**Crystals that contain tellurium: density, formation energy and mean nearest-neighbour distance**

This table holds calculated values of density, formation energy and mean nearest-neighbour distance for 10 crystals that contain tellurium. The calculations used BEEF-vdW and were run in VASP 6.6.1. No calculation was needed for the mean atomic mass, which follows from the formula.

```
crystal             density (g/cm³)  formation energy (eV/atom)  mean atomic mass (u)  mean nearest-neighbour distance (Å)
ZnCu2GeTe2Se2 (P1)             5.43                       -0.27                    85                                2.507
Zn2TeSe (I-42d)                5.18                       -0.59                    84                                2.561
Ga2CuAgTe2Se2 (C2)             5.42                       -0.35                    91                                2.561
Cu4SiGeTe6 (Cm)                5.55                       -0.08                    93                                2.593
CdCu2SiTe4 (Aem2)              5.39                       -0.10                    97                                2.612
Cu4GeSnTe6 (Cm)                5.69                       -0.12                   101                                2.637
ZrCdCu2Te4 (Aem2)              5.45                       -0.29                   105                                2.667
Mg2TeSe (I-42d)                3.44                       -1.08                    64                                2.669
CdCu2SnTe4 (Aem2)              5.58                       -0.17                   109                                2.675
TiCu2HgTe4 (I-42m)             6.01                       -0.21                   111                                2.676
```

No crystal in the table exceeds the density of TiCu2HgTe4, and none falls below that of Mg2TeSe. In most pairs of crystals, the one with the higher density also has the higher mean atomic mass. ZnCu2GeTe2Se2 and CdCu2SiTe4 go against this tendency. ZnCu2GeTe2Se2 has the higher density (5.43 g/cm³ against 5.39 g/cm³), yet its mean atomic mass, 85 u, is lower than that of CdCu2SiTe4, 97 u. In g/cm³, density is 1.6605 times the mean atomic mass in u divided by the volume per atom in Å³. For ZnCu2GeTe2Se2 the density is 5.43 g/cm³ and the mean atomic mass 85 u. For ZrCdCu2Te4 the values are 5.45 g/cm³ and 105 u, close in the first and clearly different in the second. The mean density is 4.87 g/cm³ for the 4 crystals that contain selenium and 5.61 g/cm³ for the remaining ones.